Below are 11 point defects in crystals that contain cadmium with their distance to the site's neighbours and change in volume per atom. All values were calculated with PET-OMat-S using UPET.

| crystal | crystal structure | defect | mean distance to neighbours (Å) | change in volume (%) |
|---|---|---|---|---|
| CdO | zinc blende | Ga-doped, cell of 32 atoms | 1.9100 | −2.106 |
| CdSnF6 | R-3 | Ga-doped, +3% biaxial strain in the (0001) plane, cell of 32 atoms | 1.9318 | −0.910 |
| CdAs2O6 | P-31m | Mo-doped, cell of 27 atoms | 1.9847 | 2.363 |
| Cd5Te4Se | R3m | As-doped, cell of 40 atoms | 2.6072 | −0.855 |
| BaCdSbF | P4/nmm | 25% Si | 2.7544 | −2.061 |
| Cd2HgSeS2 | P3m1 | Bi-doped, cell of 24 atoms | 2.7747 | 2.677 |
| Cd2SeS | P3m1 | Bi-doped, cell of 36 atoms | 2.8174 | 1.925 |
| Cd3Hg2S5 | R3m | 5% Bi | 2.8190 | 2.322 |
| Mn2Cd3Te5 | R3m | Bi-doped, cell of 30 atoms | 2.8199 | −0.488 |
| Mn3CdSe4 | P3m1 | 25% Bi, +2.4% biaxial strain in the (0001) plane | 2.8243 | 5.348 |
| CdTe | wurtzite | 25% Bi, −3% biaxial strain in the (0001) plane | 2.9390 | 2.584 |

Crystals with a larger distance to the site's neighbours tend to have a larger change in volume per atom as well. Bi-doped Mn2Cd3Te5 doesn't follow this tendency: its distance to the site's neighbours is larger than that of Mo-doped CdAs2O6 (2.8199 Å against 1.9847 Å), yet its change in volume per atom is smaller (−0.488 % against 2.363 %). Cd3Hg2S5 with 5% Bi and Mn3CdSe4 with 25% Bi have nearly the same distance to the site's neighbours (2.8190 Å and 2.8243 Å), but clearly different values of change in volume per atom: 2.322 % and 5.348 %.